**Calculated lattice parameter a and formation energy for crystals of space group P-43m that contain antimony**

Below are lattice parameter a and formation energy of 7 crystals of space group P-43m that contain antimony. All values were calculated with LDA using CP2K 2026.2.

```
crystal,a (Å),formation energy (eV/atom)
B4Sb3As,5.077,0.3085
In3BSb4,6.145,0.1470
In4Sb3As,6.360,-0.1229
AlIn3Sb4,6.369,-0.1290
In4SbAs3,6.153,-0.1680
Ga4Sb3As,5.953,-0.1764
Al4Sb3As,5.984,-0.2501
```

Knowing the lattice parameter a of an entry says little about its formation energy in this table. Lattice parameter a down the group, one element varied: B4Sb3As 5.077 Å, Al4Sb3As 5.984 Å, Ga4Sb3As 5.953 Å, In4Sb3As 6.360 Å. The steps differ in sign.